Crystals that contain silicon: calculated linear thermal expansion coefficient at 300 K, formation energy and heat capacity at 300 K

The linear thermal expansion coefficient at 300 K, formation energy and heat capacity at 300 K given below for 8 crystals that contain silicon were obtained from PET-OMAD-S calculations performed with UPET.

```
crystal     structure  linear thermal expansion at 300 K (×10⁻⁶/K)  formation energy (eV/atom)  isobaric heat capacity at 300 K (J/(K·mol of atoms))
SiGe3C4         P-43m                                            3                       0.214                                                    16
TaSi2C3         I-4m2                                            1                       0.024                                                    16
MoSi2          I4/mmm                                            7                      −0.598                                                    22
ReSi            P2_13                                            6                      −0.348                                                    22
TiRu4Si3        Im-3m                                            8                      −0.832                                                    22
TiSiSe         P4/nmm                                           10                      −0.969                                                    23
Hf4Si3GeS4      I-42m                                            8                      −1.240                                                    23
SiGe2Sn         P-4m2                                            5                       0.061                                                    23
```

Across the table, the formation energy is highest for SiGe3C4 (0.214 eV/atom) and lowest for Hf4Si3GeS4 (−1.240 eV/atom). The formation energy and the linear thermal expansion coefficient at 300 K are inversely correlated in this set: a higher formation energy is mostly accompanied by a smaller linear thermal expansion coefficient at 300 K. SiGe3C4 and TaSi2C3 depart from this trend: SiGe3C4 has the higher formation energy (0.214 eV/atom against 0.024 eV/atom), yet its linear thermal expansion coefficient at 300 K is larger (3 ×10⁻⁶/K against 1 ×10⁻⁶/K).